Table of density of states near the Fermi level and degree of spin polarisation near the Fermi level for a set of crystals that contain ruthenium

This table brings together the density of states near the Fermi level and degree of spin polarisation near the Fermi level of 13 crystals that contain ruthenium. The numbers come from calculations with WC in FLEUR. Before these calculations, all structures had been relaxed with PBEsol.

```
crystal     structure  DOS within 0.2 eV of the Fermi level (states/eV per atom)  degree of spin polarisation (%)
TaCo2Ru2Mo       Imm2                                                      1.494                             1.55
TaCo2Ru2W        Imm2                                                      1.436                             1.56
CoNiPtRu3        P4mm                                                      1.343                             3.42
CoNiRu           I4mm                                                      1.428                             3.85
CoNi2PtRu4     P4/mmm                                                      1.371                             7.26
Co5Ru            Amm2                                                      1.176                             9.49
TaRuO4           Cmmm                                                      0.640                            20.33
CoCuRu2          Pmm2                                                      1.197                            22.17
FeRu2Si       Heusler                                                      0.725                            38.12
AlRuBi2O6         R-3                                                      0.443                            85.80
Sr2ZrRuO6        I4/m                                                      0.258                            94.69
Sr2HfRuO6        I4/m                                                      0.265                            96.05
Sr2RuSnO6        I4/m                                                      0.494                            99.73
```

The highest degree of spin polarisation near the Fermi level belongs to Sr2RuSnO6 and the lowest degree of spin polarisation near the Fermi level to TaCo2Ru2Mo, with 99.73 % and 1.55 % respectively. Crystals with a higher degree of spin polarisation near the Fermi level mostly have a lower density of states near the Fermi level, though the trend is not strict. Not every crystal fits, though. Sr2RuSnO6 has a degree of spin polarisation near the Fermi level of 99.73 % against 94.69 % for Sr2ZrRuO6, but its density of states near the Fermi level, at 0.494 states/eV per atom, is higher than the 0.258 states/eV per atom of Sr2ZrRuO6. The 3 crystals that contain strontium have a mean degree of spin polarisation near the Fermi level of 96.82 %, compared with 19.36 % for the rest.